The minimum direct gaps of crystals that contain arsenic

The table below lists the minimum direct gaps of 6 crystals that contain arsenic, which I calculated with PBEsol0 in the unnamed code. These values rest on structures that had already been relaxed, using PBE rather than the present method. The mean atomic mass in the table is not a result of the calculations. It follows directly from the formula.

```
crystal	structure	minimum direct gap (eV)	mean atomic mass (u)
BAs	zinc blende	4.750	42.87
AlAs	zinc blende	3.196	50.95
Al4GaAs4P	R3m	2.668	50.83
In3AsP2	I-4m2	1.253	80.22
In5As3P2	Imm2	0.928	86.08
InAs	zinc blende	0.603	94.87
```

On the whole, crystals with a higher mean atomic mass have a smaller minimum direct gap, though the rule is not strict. I would point to AlAs and Al4GaAs4P as a case that goes against this. Although AlAs has the higher mean atomic mass (50.95 u, compared with 50.83 u), its minimum direct gap (3.196 eV) is larger than that of Al4GaAs4P (2.668 eV). I find the largest minimum direct gap for BAs, at 4.750 eV, and the smallest for InAs, at 0.603 eV. The mean minimum direct gap is 0.928 eV for the 3 crystals that contain indium and 3.538 eV for all others.